## Calculated work function, surface energy and density of states near the Fermi level of films that contain oxygen

We start with a table of 13 films that contain oxygen. Its columns show the work function, surface energy and density of states near the Fermi level, each calculated with VASP 6.6.1 at the PBEsol level.

```
crystal,crystal structure,film,work function (eV),surface energy (J/m²),DOS within 0.2 eV of the Fermi level (states/eV per atom)
MgCo3O4(100),C2/m,9.5 Å,4.139,1.347,0.85
CoNiO2(11-20),R-3m,8.3 Å,4.579,1.480,0.72
TiRuO4(100),Cmmm,12.9 Å,5.832,1.067,0.68
IrRuO4(010),Cmmm,9.5 Å,5.808,1.522,0.57
TiSbO3(11-20),R3m,8.5 Å,3.269,0.285,0.50
TiO(10-11),P-62m,9.5 Å,3.515,1.759,0.46
Ti2O3(10-11),R-3c,6.3 Å,3.836,1.780,0.42
HfVO4(010),Cmmm,9.9 Å,4.917,0.760,0.37
LiOsO3(11-20),R-3c,7.6 Å,5.284,1.439,0.37
SrFeCuO3(010),Amm2,3.9 Å,3.932,0.758,0.31
HfTa2O6(11-20),P-3m1,3.6 Å,3.392,0.747,0.19
WO2(001),rutile,5.3 Å,3.776,1.548,0.17
In2AgAuO4(11-20),P-6m2,8.2 Å,4.612,0.935,0.09
```

For these crystals, the density of states near the Fermi level and the work function do not appear to be related in any clear way. The highest density of states near the Fermi level in this table is that of MgCo3O4(100), 0.85 states/eV per atom, while the lowest is that of In2AgAuO4(11-20), 0.09 states/eV per atom.